Lattice parameter c and mean nearest-neighbour distance across a set of crystals of space group P4/mcc that contain oxygen

The table lists the lattice parameter c and mean nearest-neighbour distance of 12 crystals of space group P4/mcc that contain oxygen, all calculated with MACE-MPA-0 in MACE.

| crystal | c (Å) | mean nearest-neighbour distance (Å) |
|---|---|---|
| Sr2ZrHfO6 | 8.395 | 2.20 |
| Sr2HfSnO6 | 8.328 | 2.19 |
| Sr2HfTaO6 | 8.259 | 2.17 |
| Sr2HfRuO6 | 8.190 | 2.15 |
| NbRuPb2O6 | 8.235 | 2.15 |
| Sr2RuSnO6 | 8.154 | 2.14 |
| Sr2ZrTiO6 | 8.266 | 2.13 |
| Sr2HfTiO6 | 8.185 | 2.13 |
| Sr2GaSbO6 | 8.070 | 2.12 |
| Sr2TiIrO6 | 7.960 | 2.11 |
| La2AlGaO6 | 7.800 | 2.05 |
| NbO4 | 5.501 | 1.74 |

Of all entries, Sr2ZrHfO6 shows the largest mean nearest-neighbour distance and NbO4 the smallest, with 2.20 Å and 1.74 Å respectively. The lattice parameter c and the mean nearest-neighbour distance tend to rise together: crystals with a larger lattice parameter c mostly show a larger mean nearest-neighbour distance. The tendency does not hold for Sr2ZrTiO6 and Sr2HfRuO6. Of the two, Sr2ZrTiO6 has the larger lattice parameter c (8.266 Å against 8.190 Å), while its mean nearest-neighbour distance is smaller: 2.13 Å against 2.15 Å.